This memo covers 14 crystals that contain tellurium. Their band gap and shear modulus come from rVV10 calculations run in VASP 6.6.1 and are given in the table that follows.

```
crystal   structure  band gap (eV)  shear modulus (GPa)
GeTe            R3m            0.6                   21
PdTe2          Pa-3            0.0                   22
WTeSe        P6_3mc            0.8                   31
GeSnTe2      P4/mmm            0.0                   31
As2TeH4C     P2_1/c            1.1                    3
WTe2            R3m            0.8                   25
ZrTe2          Pa-3            0.0                   22
ZrTeSe       P6_3mc            0.0                   14
WMoTe4        P-6m2            0.7                   27
WMoTe4         Pmma            0.7                   27
MoTeSe       P6_3mc            0.6                   29
ScSiTe3       P-31m            0.5                   17
MoTe2          Pa-3            0.0                   39
MoTe2     CdI2 type            0.0                   21
```

The shear modulus spans a range from 3 GPa for As2TeH4C up to 39 GPa for MoTe2 (Pa-3). There is no clear connection here between shear modulus and band gap. For the 5 crystals that contain molybdenum, the mean shear modulus comes to 29 GPa. For all others it comes to 21 GPa.